# Band gap and effective electron mass for a set of crystals that contain carbon

The table below lists the band gap and effective electron mass of 8 crystals that contain carbon, all calculated with r2SCAN in VASP. These calculations start from structures that had already been relaxed with PBE.

```
crystal      structure  band gap (eV)  electron mass (mₑ)
Si2GeCO8            P3            4.6                 0.8
NaLi2C3N3O3         Cm            5.1                 0.7
Si3Sn2C5          P3m1            1.0                 0.4
Al2CS              R3m            1.2                 0.3
Al4C3             R-3m            1.7                 0.3
NaLi3C2O6         C2/m            4.5                 0.7
NaLiCO3           C2/m            4.8                 0.7
Si3GePb4C8       I-4m2            1.0                 0.1
```

There is a general tendency for the band gap to be larger where the effective electron mass is larger, with some exceptions. One pair that goes against the trend is Si2GeCO8 and NaLi2C3N3O3. The effective electron mass is 0.8 mₑ for Si2GeCO8 and 0.7 mₑ for NaLi2C3N3O3, while the band gap is 4.6 eV and 5.1 eV, so the band gap of Si2GeCO8 is smaller despite its larger effective electron mass. Splitting the table, the 4 crystals that contain oxygen come to a mean effective electron mass of 0.7 mₑ, and the others to 0.3 mₑ. The effective electron mass spans from 0.1 mₑ for Si3GePb4C8 up to 0.8 mₑ for Si2GeCO8.